Minimum direct gap and volume per atom of crystals of space group I-4m2: calculated values

For 12 crystals of space group I-4m2, the minimum direct gap and volume per atom were computed with LDA in VASP 6.6.1, and the results appear in the table. The average atomic mass came from the formula alone, not from the calculations.

| crystal | mean atomic mass (u) | minimum direct gap (eV) | volume per atom (Å³) |
|---|---|---|---|
| Cd4PbSeS4 | 86.41 | 0.981 | 26.4 |
| Hf2TiSiO8 | 46.74 | 3.778 | 11.1 |
| Si2Ge | 42.93 | 0.488 | 20.7 |
| Ga2InP3 | 57.86 | 1.181 | 21.3 |
| ZnCd6S7 | 68.88 | 1.037 | 23.2 |
| Al2InP3 | 43.62 | 1.658 | 21.6 |
| Ga5As3P2 | 63.53 | 1.001 | 21.1 |
| ZrGeO4 | 37.98 | 3.544 | 12.2 |
| TaAlO4 | 45.32 | 2.432 | 11.3 |
| AlB2N3 | 15.10 | 3.488 | 7.1 |
| RbMg2AsSe | 57.59 | 0.690 | 30.7 |
| LuScNb2O8 | 44.48 | 3.541 | 13.0 |

No crystal in the table exceeded the volume per atom of RbMg2AsSe, which came to 30.7 Å³, and none fell below the 7.1 Å³ of AlB2N3. Where the minimum direct gap was larger, the volume per atom was usually smaller. One exception was ZnCd6S7 compared with Si2Ge. Its minimum direct gap was larger, at 1.037 eV versus 0.488 eV, but its volume per atom, at 23.2 Å³, was larger than the 20.7 Å³ of Si2Ge. Al2InP3 and Ga5As3P2 likewise went against the trend. With 1.658 eV, Al2InP3 had a larger minimum direct gap than Ga5As3P2 with 1.001 eV, while the volume per atom of Al2InP3, 21.6 Å³, was larger than that of Ga5As3P2, 21.1 Å³. For the 4 crystals that contain oxygen, the average volume per atom was 11.9 Å³. The remaining crystals averaged 21.5 Å³.